**Change in volume per atom, maximum gap near the Fermi level and distance to the site's neighbours across point defects in crystals that contain oxygen**

Below are 12 point defects in crystals that contain oxygen. For each, change in volume per atom, maximum gap near the Fermi level and distance to the site's neighbours were computed with PBEsol in Quantum ESPRESSO.

```
crystal    crystal structure                      defect  change in volume (%)  max. gap near the Fermi level (eV)  mean distance to neighbours (Å)
RbCuO                 I4/mmm                       25% N                  2.28                                 0.5                             1.78
ScZnInO4                 R3m  Ga-doped, cell of 28 atoms                  0.85                                 1.8                             1.91
MgO                rock salt                     6.25% F                  3.49                                 4.1                             2.22
KTaO3       cubic perovskite                      25% Pb                  1.05                                 2.4                             2.80
CdO              zinc blende                       25% Y                  3.31                                 0.8                             2.15
Li2Ti6O13               C2/m                     3.85% N                  0.52                                 2.2                             2.08
LaYO3                   P3m1                      25% Zr                 -0.43                                 3.0                             2.06
TiP2O7                  Pa-3  Ge-doped, cell of 40 atoms                  1.71                                 2.9                             1.73
TiO2                P4_2/mnm                    12.5% Pd                  0.59                                 0.6                             2.00
RbIO3                    R3m                      25% Ba                 -4.39                                 1.8                             3.06
SiO2                  P3_121   N-doped, cell of 27 atoms                  0.84                                 4.0                             1.70
ZnO                 wurtzite                       25% N                 -0.87                                 0.2                             1.95
```

At the top for maximum gap near the Fermi level stands MgO with 6.25% F, with 4.1 eV. At the bottom stands ZnO with 25% N, with 0.2 eV. The maximum gap near the Fermi level does not follow the change in volume per atom in any clear way. Ga-doped ScZnInO4 and N-doped SiO2 have nearly the same change in volume per atom, 0.85 % and 0.84 %. Their maximum gap near the Fermi level differs clearly, 1.8 eV against 4.0 eV.